**Computed bulk modulus, shear modulus and Poisson's ratio in crystals that contain aluminium**

This table gives calculated values of the bulk modulus, shear modulus and Poisson's ratio for 10 crystals that contain aluminium. The calculations used MACE-MPA-0 as implemented in MACE. The mean atomic mass requires no calculation beyond the formula, so it is not a computed result.

```
crystal      structure  mean atomic mass (u)  bulk modulus (GPa)  shear modulus (GPa)  Poisson's ratio
VAl3O6              R3                 22.79               218.9                110.5           0.2840
Al2CuB6           R-3m                 20.26               189.3                 50.6           0.3773
Al2GaInO6           Pm                 33.45               183.8                 87.5           0.2944
Cr6AlGa           Pm-3                 51.09               181.8                113.6           0.2416
LaAl2SbO6       P4/mmm                 41.06               181.1                107.6           0.2519
CdAl2O4           Pnma                 32.91               156.1                 54.0           0.3448
TiNbAl4           Amm2                 41.45               139.7                 78.7           0.2629
TiNb3Al12        Im-3m                 40.65               119.4                 45.5           0.3309
Sc2AlGa3PN5         P3                 35.59               102.3                 48.7           0.2945
AlInS3            R-3c                 47.60                75.6                 24.1           0.3557
```

The highest bulk modulus in the table belongs to VAl3O6 (218.9 GPa), the lowest to AlInS3 (75.6 GPa). There is a tendency for a higher bulk modulus to go with a higher shear modulus. The trend does not hold everywhere. Compared with LaAl2SbO6, Al2CuB6 has a higher bulk modulus (189.3 GPa against 181.1 GPa), but its shear modulus is lower (50.6 GPa against 107.6 GPa). On average, the bulk modulus is 185.0 GPa for the 4 crystals that contain oxygen and 134.7 GPa for the rest.